What follows is a table of minimum direct gap and effective electron mass for 6 crystals that contain iodine, computed with PySCF 2.15.1 at the PBEsol level. The crystal structures used here had already been relaxed with r2SCAN before these calculations were run. The mean atomic mass listed here follows from the formula and is therefore independent of the calculations.

| crystal | structure | minimum direct gap (eV) | electron mass (mₑ) | mean atomic mass (u) |
|---|---|---|---|---|
| CsCaIBr2 | P4/mmm | 4.2 | 0.307 | 92 |
| Rb2AgI3 | P-3m1 | 2.3 | 0.290 | 110 |
| K2AgI3 | P-3m1 | 2.3 | 0.284 | 94 |
| CsPbI2Br | P4/mmm | 1.2 | 0.152 | 135 |
| CsGeI2Br | P4/mmm | 0.4 | 0.078 | 108 |
| CsGeI3 | cubic perovskite | 0.4 | 0.078 | 117 |

In general, the minimum direct gap follows the effective electron mass: where the effective electron mass is larger, the minimum direct gap is usually larger too.